**Computed distance to the site's neighbours, substitution energy and change in volume per atom for point defects in crystals that contain oxygen**

The table below lists the distance to the site's neighbours, substitution energy and change in volume per atom of 10 point defects in crystals that contain oxygen, all calculated with MACE-MPA-0 in MACE.

| crystal | crystal structure | defect | mean distance to neighbours (Å) | substitution energy (eV) | change in volume (%) |
|---|---|---|---|---|---|
| SrRuO3 | Imma | K-doped, cell of 30 atoms | 2.7003 | 2.938 | −0.4 |
| Zn5CdO6 | P3m1 | N-doped, cell of 36 atoms | 1.9444 | 3.932 | −0.3 |
| Mg3ZnO4 | R-3m | N-doped, cell of 72 atoms | 2.0878 | 4.956 | 0.2 |
| BaTiO3 | Cmm2 | H-doped, +2.4% biaxial strain in the (110) plane, cell of 30 atoms | 2.1820 | 3.956 | 0.6 |
| ScBO3 | R-3c | Ge-doped, cell of 40 atoms | 1.7908 | 3.663 | 0.7 |
| Zn2SiSnO6 | P2_1/c | Al-doped, cell of 40 atoms | 1.9117 | −0.203 | 1.1 |
| AlGa2InO6 | R3 | Mg-doped, cell of 40 atoms | 2.0959 | 1.822 | 1.7 |
| LaSc2RuO6 | R3 | P-doped, cell of 40 atoms | 2.4578 | 3.960 | 2.3 |
| TiSiO4 | P321 | Ga-doped, cell of 36 atoms | 1.8345 | 4.403 | 4.5 |
| GeO2 | Pbcn | Se-doped, cell of 24 atoms | 2.3002 | 5.968 | 9.6 |

K-doped SrRuO3 has the largest distance to the site's neighbours in the table, at 2.7003 Å, and Ge-doped ScBO3 has the smallest distance to the site's neighbours, at 1.7908 Å. Knowing the substitution energy of a crystal in this set says little about its distance to the site's neighbours. With a nearly equal substitution energy (3.932 eV versus 3.960 eV), N-doped Zn5CdO6 and P-doped LaSc2RuO6 still have a markedly different distance to the site's neighbours, 1.9444 Å versus 2.4578 Å.